## Calculated density of states near the Fermi level and mean nearest-neighbour distance for crystals of space group P6/mmm

Below are the density of states near the Fermi level and mean nearest-neighbour distance of 10 crystals of space group P6/mmm. We calculated them with r2SCAN, using the unnamed plane-wave code. The mean atomic mass is not a calculated result. It follows directly from the formula.

| crystal | DOS within 0.2 eV of the Fermi level (states/eV per atom) | mean atomic mass (u) | mean nearest-neighbour distance (Å) |
|---|---|---|---|
| AlB2 | 0.1 | 16.2 | 1.95 |
| TiC2 | 0.3 | 24.0 | 1.85 |
| LaIr3Ge2 | 0.3 | 143.5 | 2.64 |
| SrAg5 | 0.4 | 104.5 | 2.90 |
| MnB2 | 0.4 | 25.5 | 1.92 |
| ZrP2 | 0.5 | 51.1 | 2.54 |
| NiGe | 0.6 | 65.7 | 2.44 |
| YPt5 | 0.7 | 177.4 | 2.74 |
| Hf | 0.7 | 178.5 | 2.94 |
| CeIr5 | 1.1 | 183.5 | 2.70 |

Here mean nearest-neighbour distance and mean atomic mass mostly rise together. A larger mean nearest-neighbour distance usually comes with a higher mean atomic mass. Compare SrAg5 and CeIr5. SrAg5 has the larger mean nearest-neighbour distance, 2.90 Å against 2.70 Å. But its mean atomic mass, 104.5 u, is lower than the 183.5 u of CeIr5. The largest mean nearest-neighbour distance belongs to Hf, with 2.94 Å. The smallest mean nearest-neighbour distance belongs to TiC2, with 1.85 Å.